Calculated minimum direct gap, mean nearest-neighbour distance and formation energy for crystals that contain silicon

The table lists 11 crystals that contain silicon. For each, it gives the minimum direct gap, mean nearest-neighbour distance and formation energy. All values were calculated with MS2 in VASP.

```
crystal,minimum direct gap (eV),mean nearest-neighbour distance (Å),formation energy (eV/atom)
Zr3Si5C8 (P-4),0.6,1.95,-0.01
Si3Ge5 (Pm),0.7,2.40,0.03
Si3Ge5 (P3m1),0.9,2.40,0.04
SiGe (P3m1),1.2,2.39,0.04
SiSn (zinc blende),1.3,2.60,0.19
Hf2SiPbO8 (P2),2.4,1.91,-2.70
SiGe (zinc blende),2.5,2.41,0.05
Si5GeSnC5 (R3),2.5,1.94,0.09
Si3N4 (Fd-3m),3.9,1.80,-1.06
Si3N4 (I-43d),4.7,1.74,-1.09
Si3N4 (P6_3/m),5.0,1.73,-1.18
```

SiSn has the largest mean nearest-neighbour distance in the table, at 2.60 Å. Si3N4 (P6_3/m) has the smallest, at 1.73 Å. Compare the mean nearest-neighbour distance with the formation energy. Crystals with a larger mean nearest-neighbour distance mostly have a higher formation energy too. This is a tendency, not a rule. Si3Ge5 (Pm) and Si5GeSnC5 break this trend. Si3Ge5 (Pm) has the larger mean nearest-neighbour distance of the two, 2.40 Å against 1.94 Å. Yet its formation energy is lower: 0.03 eV/atom against 0.09 eV/atom. Hf2SiPbO8 and Si3N4 (I-43d) break the tendency too. Hf2SiPbO8 has the larger mean nearest-neighbour distance, with 1.91 Å against 1.74 Å. Yet its formation energy is lower. It is -2.70 eV/atom, against -1.09 eV/atom for Si3N4 (I-43d). Compare Hf2SiPbO8 with Si5GeSnC5. The mean nearest-neighbour distance is almost equal, 1.91 Å against 1.94 Å. The formation energy is not: -2.70 eV/atom against 0.09 eV/atom.